### Effective hole mass and mean nearest-neighbour distance of selected crystals of space group C2/m that contain oxygen

Using VASP at the PBEsol level, the effective hole mass and mean nearest-neighbour distance were obtained for 11 crystals of space group C2/m that contain oxygen. They are listed below.

```
crystal,hole mass (mₑ),mean nearest-neighbour distance (Å)
KTlO,1.51,2.448
LuYO3,0.89,2.220
LaTaPb2O6,0.82,2.128
LaY5Nb2O14,1.97,2.083
La2YAu3O6,1.33,2.081
TaInN2O,0.38,2.055
Hf2Ti3O10,0.74,2.023
ZrHfTi2O8,2.00,1.984
Ta2CdO6,1.14,1.920
HfSi2Ge4SnO16,1.50,1.868
Cd2As2O7,1.61,1.800
```

In this table the mean nearest-neighbour distance and the effective hole mass show no clear relation. Of all the entries, KTlO has the largest mean nearest-neighbour distance, at 2.448 Å. The smallest is that of Cd2As2O7, at 1.800 Å.